This table gives volume per atom and density for 9 crystals that contain indium. They were computed in SevenNet 0.13.0 at the SevenNet-0 level.

```
crystal,volume per atom (Å³),density (g/cm³)
Sc9InSn2B3 (P-3m1),20.43,4.28
VInB2O6 (R-3),10.14,4.64
In3BAs4 (P-43m),24.99,5.44
Sc2InN3 (C2/c),11.95,5.71
Sc2GaInN4 (Cmmm),11.54,5.95
ZrTiInN (P-6m2),16.06,6.93
Mn2InB2 (Cmmm),10.52,7.78
In4Ni3Cu2Ag2Pd5 (Cm),15.73,9.97
InAu2 (P6_3/mmc),19.70,14.30
```

The largest volume per atom in the table belongs to In3BAs4, at 24.99 Å³, and the smallest to VInB2O6, at 10.14 Å³. The volume per atom and the density show no clear relation in this table. Density is the mean atomic mass divided by the volume per atom. With mass in u and volume in Å³, multiplying by 1.6605 gives g/cm³.